For 9 films with (100) faces we calculated the band gap, electron affinity and ionisation energy with rev-vdW-DF2, using CP2K, and the results are collected in the table below. All structures were relaxed with PBE before these calculations.

| crystal | crystal structure | film | band gap (eV) | electron affinity (eV) | ionisation energy (eV) |
|---|---|---|---|---|---|
| BaClF(100) | P4/nmm | 4.4 Å | 5.36 | 2.20 | 7.6 |
| Al2O3(100) | C2/m | 5.8 Å | 4.23 | 2.90 | 7.1 |
| Sr2ZrSnO6(100) | P4/mbm | 5.8 Å | 2.60 | 3.08 | 5.7 |
| Si2Ge3Sn(100) | Pmn2_1 | 4.1 Å, H-capped | 1.95 | 3.20 | 5.2 |
| Al2InP3(100) | Cmc2_1 | 6.0 Å | 1.34 | 4.55 | 5.9 |
| Si2Ge2SnC(100) | Imm2 | 3.8 Å | 0.85 | 4.22 | 5.1 |
| Al2In3Sb3As2(100) | Imm2 | 8.9 Å | 0.74 | 4.01 | 4.7 |
| TlBiSeS(100) | C2/m | 22.6 Å | 0.63 | 3.72 | 4.3 |
| YSc4N5(100) | C2/m | 9.4 Å | 0.60 | 3.47 | 4.1 |

Across the table, the band gap ranges from 0.60 eV for YSc4N5(100) to 5.36 eV for BaClF(100). On the whole, crystals with a higher ionisation energy also tend to have a larger band gap, although the trend is not without exceptions. Al2InP3(100) and Sr2ZrSnO6(100) go against this tendency: with an ionisation energy of 5.9 eV, Al2InP3(100) exceeds Sr2ZrSnO6(100) (5.7 eV) in this respect, yet its band gap, 1.34 eV, is smaller than that of Sr2ZrSnO6(100), 2.60 eV.